The table lists the elastic constant C33, maximum zone-centre phonon frequency without LO shift and volume per atom of 10 crystals that contain palladium, calculated with PET-OMat-S in UPET.

| crystal | structure | C33 (GPa) | max. phonon at Γ, no LO shift (cm⁻¹) | volume per atom (Å³) |
|---|---|---|---|---|
| Au5Pd3 | I4/mmm | 169 | 174 | 16.9 |
| Cu3Pd2 | R-3m | 243 | 246 | 13.4 |
| CoPdRuSi6 | P3m1 | 200 | 361 | 14.7 |
| PdRuGe | P4/nmm | 255 | 269 | 15.5 |
| InAu2PdSn | P3m1 | 113 | 151 | 21.6 |
| NiPdBiSb | P3m1 | 119 | 204 | 20.4 |
| In2NiCu2Pd | P-6m2 | 230 | 210 | 15.7 |
| Fe2PdPt | P4mm | 195 | 252 | 13.9 |
| KPd2As2 | P4/mmm | 80 | 202 | 20.6 |
| InAuPd2 | P3m1 | 198 | 195 | 17.8 |

Elastic constant C33 and volume per atom are negatively correlated in this set: crystals whose elastic constant C33 is higher mostly have a smaller volume per atom. Compared with Fe2PdPt, In2NiCu2Pd combines a higher elastic constant C33 (230 GPa versus 195 GPa) with a larger volume per atom (15.7 Å³ versus 13.9 Å³), contrary to the tendency stated above.

Among these crystals, PdRuGe has the highest elastic constant C33 (255 GPa) and KPd2As2 the lowest elastic constant C33 (80 GPa). Although the elastic constant C33 of Fe2PdPt, 195 GPa, is almost equal to that of InAuPd2, 198 GPa, their volumes per atom differ clearly, at 13.9 Å³ and 17.8 Å³.